Lattice parameter c, mean nearest-neighbour distance and density of states near the Fermi level across a set of crystals of space group P4/mmm that contain silicon

For 9 crystals of space group P4/mmm that contain silicon we list here the lattice parameter c, mean nearest-neighbour distance and density of states near the Fermi level, which were obtained from calculations with r2SCAN+SOC, carried out in the unnamed code.

```
crystal  c (Å)  mean nearest-neighbour distance (Å)  DOS within 0.2 eV of the Fermi level (states/eV per atom)
Ru4SiGe   5.69                                 2.43                                                      1.195
PdMoSi2   5.84                                 2.59                                                      0.506
Pd4SiGe   6.08                                 2.47                                                      0.316
Pt4SiGe   6.18                                 2.48                                                      0.270
PdRuSi2   6.19                                 2.56                                                      0.391
PdIrSi2   6.57                                 2.60                                                      0.629
WMoSi4    7.81                                 2.59                                                      0.070
NbMoSi4   8.02                                 2.63                                                      0.228
TiMoSi4   8.07                                 2.62                                                      0.309
```

Comparing the mean nearest-neighbour distance with the lattice parameter c, one finds that the two mostly rise together, a larger mean nearest-neighbour distance going with a larger lattice parameter c in most of the table. The tendency does not hold everywhere. Compared with Pt4SiGe, PdMoSi2 has the larger mean nearest-neighbour distance (2.59 Å against 2.48 Å) but a lattice parameter c that is smaller, 5.84 Å against 6.18 Å. Among these crystals the lattice parameter c is largest for TiMoSi4, at 8.07 Å, and smallest for Ru4SiGe, at 5.69 Å.